This table summarises the density of states near the Fermi level and work function of 7 films with (100) faces. Each value comes from an r2SCAN+D3(BJ) calculation run in VASP. All structures were first relaxed with r2SCAN and then used unchanged in the calculations.

\begin{tabular}{lrrrr}
\hline
crystal & crystal structure & film & DOS within 0.2 eV of the Fermi level (states/eV per atom) & work function (eV) \\
\hline
SrAuSi3(100) & I4mm & 6.6 Å & 0.45 & 3.98 \\
Mg2Cu2SnSb(100) & Pmn2\_1 & 8.7 Å & 0.36 & 4.32 \\
Cu3Ge(100) & Pmmn & 10.4 Å & 0.34 & 4.80 \\
GaSb(100) & I-4m2 & 10.9 Å & 0.33 & 4.53 \\
AlCuAg(100) & I4mm & 7.8 Å & 0.30 & 4.11 \\
NaAlSi(100) & P4/nmm & 6.2 Å & 0.29 & 3.88 \\
MgAlB4(100) & Immm & 9.1 Å & 0.16 & 4.68 \\
\hline
\end{tabular}

In this table, the density of states near the Fermi level and the work function show no clear relationship.